Density, mean nearest-neighbour distance and density of states near the Fermi level of crystals that contain carbon

The table lists the density, mean nearest-neighbour distance and density of states near the Fermi level of 13 crystals that contain carbon, calculated with PBE in GPAW.

```
crystal            density (g/cm³)  mean nearest-neighbour distance (Å)  DOS within 0.2 eV of the Fermi level (states/eV per atom)
Si2GeC (Pmm2)                 3.68                               2.0995                                                       0.13
PbC3 (P-4m2)                  8.25                               1.8644                                                       0.37
YPd2B2C (I4/mmm)              7.25                               1.9318                                                       0.47
NbCrSiC (P4/mmm)              5.92                               2.2903                                                       0.55
VC (WC type)                  5.57                               2.1195                                                       0.65
Si6SnC (R3m)                  3.25                               2.1803                                                       0.09
HfTaCN (P4/mmm)              13.89                               2.2525                                                       0.33
Sb2CS (R3m)                   5.70                               2.3505                                                       0.31
Sc4AlGeC2 (P-6m2)             3.66                               2.4719                                                       0.42
TaWC2 (P4/mmm)               14.90                               2.2101                                                       0.41
Zr2CN (R-3m)                  6.90                               2.3192                                                       0.26
KB2C6 (Amm2)                  1.77                               1.6330                                                       0.23
TaWCN (P3m1)                 15.01                               2.2140                                                       0.30
```

- There is no obvious connection here between the mean nearest-neighbour distance and the density of states near the Fermi level.
- With 2.0995 Å and 2.1195 Å, Si2GeC and VC are nearly matched in mean nearest-neighbour distance. In density of states near the Fermi level, however, they differ clearly: 0.13 states/eV per atom for Si2GeC and 0.65 states/eV per atom for VC.
- Of the crystals in the table, Sc4AlGeC2 has the largest mean nearest-neighbour distance at 2.4719 Å, and KB2C6 has the smallest, at 1.6330 Å.